The formation energies of crystals of space group Imm2

Calculations with PBEsol in GPAW give the formation energies of the 9 crystals of space group Imm2 listed in the table below. One column stands apart: the mean atomic mass is fixed by the formula and is not a result of the calculations.

```
crystal     mean atomic mass (u)  formation energy (eV/atom)
Lu4Cu4Se7S                  96.2                       −0.97
Nb2GeS                      72.6                       −0.79
Al4GaAs5                    55.2                       −0.41
Zn2CdSnO4                   53.2                       −1.03
HfTiRuN3                    61.6                       −1.11
Au3Sn                      177.4                       −0.06
CdHg2Te2S                  133.5                       −0.26
Cs4SnTeS3                   97.1                       −0.96
ZnHg2SeS2                  101.6                       −0.40
```

The highest formation energy in the table belongs to Au3Sn (−0.06 eV/atom), the lowest to HfTiRuN3 (−1.11 eV/atom). As a broad tendency, the crystals with the higher mean atomic mass are also those with the higher formation energy, but the tendency admits exceptions. Exceptions exist, and Lu4Cu4Se7S and Al4GaAs5 provide one. Although Lu4Cu4Se7S has the higher mean atomic mass of the two, 96.2 u against 55.2 u, its formation energy of −0.97 eV/atom is lower than that of Al4GaAs5, −0.41 eV/atom.